Calculations with PBEsol in CP2K supply the band gap, electron affinity and ionisation energy of 10 films with (11-20) faces, which the following table sets side by side. All calculations start from crystal structures that PBE has already relaxed.

| crystal | crystal structure | film | band gap (eV) | electron affinity (eV) | ionisation energy (eV) |
|---|---|---|---|---|---|
| MgSiO3(11-20) | R3c | 7.3 Å | 3.3 | 3.55 | 6.895 |
| TaGaC2(11-20) | R3m | 6.9 Å | 0.6 | 3.64 | 4.257 |
| ZnGeN2(11-20) | R3m | 4.8 Å | 0.5 | 5.11 | 5.630 |
| In3SbAsN(11-20) | P3m1 | 6.3 Å | 0.3 | 4.56 | 4.830 |
| Ga2InBiAs2(11-20) | P3m1 | 4.3 Å | 1.2 | 3.69 | 4.881 |
| MgZn4S5(11-20) | – | 8 Å, S at the surface | 2.5 | 3.64 | 6.184 |
| Al3GaPN3(11-20) | P3m1 | 4.9 Å | 1.3 | 3.81 | 5.136 |
| ScAlGaN3(11-20) | P3m1 | 6.1 Å | 0.8 | 3.61 | 4.439 |
| CdHgTeS(11-20) | P3m1 | 6.7 Å | 1.3 | 4.10 | 5.415 |
| AlAgO2(11-20) | R-3m | 5.8 Å | 1.4 | 4.14 | 5.524 |

Where the ionisation energy is higher, the band gap tends to be larger too. With an ionisation energy of 5.630 eV, ZnGeN2(11-20) outranks Ga2InBiAs2(11-20) at 4.881 eV. Its band gap, however, comes out smaller: 0.5 eV for ZnGeN2(11-20) against 1.2 eV for Ga2InBiAs2(11-20).